Data set: work function, surface energy, mean nearest-neighbour distance and band gap of films that contain potassium

This data set lists the work function, surface energy, mean nearest-neighbour distance and band gap of 9 films that contain potassium. All values were calculated with PBE in GPAW 26.7.0.

```
crystal       crystal structure    film  work function (eV)  surface energy (J/m²)  mean nearest-neighbour distance (Å)  band gap (eV)
KNaAu2(110)              P4/mmm  10.7 Å                 2.8                  0.217                                3.071           0.00
KAu2(10-10)            P6_3/mmc  10.0 Å                 2.6                  0.330                                3.022           0.00
K2PbPCl(100)               Cmmm   6.5 Å                 2.7                  0.008                                3.010           0.00
KLaAl8(010)                C2/m   8.9 Å                 3.7                  0.797                                2.807           0.00
KZn2Ga2(100)             P4/nmm   6.7 Å                 3.1                  0.461                                2.750           0.00
K2WCl6(111)               Fm-3m  11.5 Å                 4.2                  0.058                                2.608           0.00
KMnP(100)                P4/nmm   7.6 Å                 3.0                  0.660                                2.588           0.00
KFe2As2(101)             I4/mmm   7.2 Å                 3.9                  0.807                                2.525           0.00
KCO2(010)                  Pbam  11.1 Å                 3.9                  1.379                                1.642           0.00
```

KNaAu2(110) has the largest mean nearest-neighbour distance of all entries, at 3.071 Å. At the other end is KCO2(010), with 1.642 Å. Crystals with a larger mean nearest-neighbour distance generally have a smaller work function, although the pattern is not without exceptions.

KLaAl8(010) and KMnP(100) go against this tendency. The mean nearest-neighbour distance of KLaAl8(010) is larger (2.807 Å compared with 2.588 Å), but its work function, at 3.7 eV, is larger than the 3.0 eV of KMnP(100). K2WCl6(111) (2.608 Å) and KMnP(100) (2.588 Å) are almost matched in mean nearest-neighbour distance, yet their work function differs noticeably, at 4.2 eV and 3.0 eV respectively.